Here are 11 crystals of three elements. We calculated their formation energy, longitudinal speed of sound, Debye temperature and mean nearest-neighbour distance with PBEsol, using the unnamed plane-wave code.

```json
[
  {"crystal": "Ni2CuSn", "structure": "Pmmm", "formation energy (eV/atom)": -0.134, "longitudinal speed of sound (km/s)": 5.10, "elastic Debye temperature (K)": 358, "mean nearest-neighbour distance (Å)": 2.60},
  {"crystal": "LaBiO4", "structure": "C2/c", "formation energy (eV/atom)": -2.035, "longitudinal speed of sound (km/s)": 4.94, "elastic Debye temperature (K)": 354, "mean nearest-neighbour distance (Å)": 2.13},
  {"crystal": "SiGe2Sn", "structure": "Pmm2", "formation energy (eV/atom)": 0.079, "longitudinal speed of sound (km/s)": 4.90, "elastic Debye temperature (K)": 325, "mean nearest-neighbour distance (Å)": 2.49},
  {"crystal": "Al2In3P5", "structure": "R3m", "formation energy (eV/atom)": -0.331, "longitudinal speed of sound (km/s)": 5.58, "elastic Debye temperature (K)": 354, "mean nearest-neighbour distance (Å)": 2.44},
  {"crystal": "LaNbSe4", "structure": "C2/c", "formation energy (eV/atom)": -1.161, "longitudinal speed of sound (km/s)": 3.90, "elastic Debye temperature (K)": 216, "mean nearest-neighbour distance (Å)": 2.59},
  {"crystal": "ThAl2Pt", "structure": "Cmcm", "formation energy (eV/atom)": -0.812, "longitudinal speed of sound (km/s)": 4.17, "elastic Debye temperature (K)": 255, "mean nearest-neighbour distance (Å)": 2.78},
  {"crystal": "LiTaSe3", "structure": "R3c", "formation energy (eV/atom)": -0.769, "longitudinal speed of sound (km/s)": 3.50, "elastic Debye temperature (K)": 219, "mean nearest-neighbour distance (Å)": 2.49},
  {"crystal": "Al2SbAs", "structure": "P3m1", "formation energy (eV/atom)": -0.241, "longitudinal speed of sound (km/s)": 5.12, "elastic Debye temperature (K)": 322, "mean nearest-neighbour distance (Å)": 2.52},
  {"crystal": "La2Ni2Sn", "structure": "P4/mbm", "formation energy (eV/atom)": -0.533, "longitudinal speed of sound (km/s)": 3.90, "elastic Debye temperature (K)": 238, "mean nearest-neighbour distance (Å)": 2.76},
  {"crystal": "CsZnF3", "structure": "cubic perovskite", "formation energy (eV/atom)": -2.497, "longitudinal speed of sound (km/s)": 4.66, "elastic Debye temperature (K)": 338, "mean nearest-neighbour distance (Å)": 2.28},
  {"crystal": "Cu2AgPt", "structure": "I4/mmm", "formation energy (eV/atom)": -0.040, "longitudinal speed of sound (km/s)": 4.38, "elastic Debye temperature (K)": 284, "mean nearest-neighbour distance (Å)": 2.62}
]
```

For the longitudinal speed of sound, the two ends are Al2In3P5 at 5.58 km/s and LiTaSe3 at 3.50 km/s. Now compare the Debye temperature with the longitudinal speed of sound. A higher Debye temperature mostly comes with a higher longitudinal speed of sound. Here's an exception. The Debye temperature of LaBiO4, 354 K, is higher than the 322 K of Al2SbAs. Even so, the longitudinal speed of sound of LaBiO4 is lower: 4.94 km/s, where Al2SbAs has 5.12 km/s.